## Reading a table of crystals that contain palladium: mean nearest-neighbour distance, formation energy, density and maximum zone-centre phonon frequency without LO shift

For this exercise we take 13 crystals that contain palladium and tabulate their mean nearest-neighbour distance, formation energy, density and maximum zone-centre phonon frequency without LO shift. Every value was calculated with SevenNet-l3i5, using SevenNet.

```
crystal,structure,mean nearest-neighbour distance (Å),formation energy (eV/atom),density (g/cm³),"max. phonon at Γ, no LO shift (cm⁻¹)"
Pd3Bi2Te2,R-3m,2.79,-0.305,10.27,219
Cu3Pd,Cu3Au type,2.63,-0.111,9.61,234
Ni3Pd,Cu3Au type,2.58,0.023,9.66,236
TiPd7,Fm-3m,2.79,-0.328,10.71,237
Ni2PdPt,C2/m,2.62,0.008,12.86,246
In5Ni6Pd,Imm2,2.57,-0.162,8.38,252
Ni2Pd,P-6m2,2.53,0.070,9.87,303
Pd2SiGe,Pmma,2.51,-0.401,8.38,305
NiPd3Si8,Cmmm,2.40,-0.266,5.37,326
In2Pd3PCl,R3m,2.47,-0.491,7.54,388
PdRu3Si3Ge,Pm,2.45,-0.517,8.22,396
Fe3Co10Pd,P3m1,2.42,0.085,9.49,416
MnFe2PdB2,Cmm2,2.18,-0.235,8.14,551
```

Looking down the maximum zone-centre phonon frequency without LO shift column, the values run from 219 cm⁻¹ for Pd3Bi2Te2 up to 551 cm⁻¹ for MnFe2PdB2. The mean nearest-neighbour distance and the maximum zone-centre phonon frequency without LO shift broadly move in opposite directions: the crystals with a larger mean nearest-neighbour distance are, for the most part, those with a lower maximum zone-centre phonon frequency without LO shift. This does not hold for every pair. Although the mean nearest-neighbour distance of PdRu3Si3Ge (2.45 Å) is larger than that of NiPd3Si8 (2.40 Å), the maximum zone-centre phonon frequency without LO shift of PdRu3Si3Ge is higher: 396 cm⁻¹ against 326 cm⁻¹.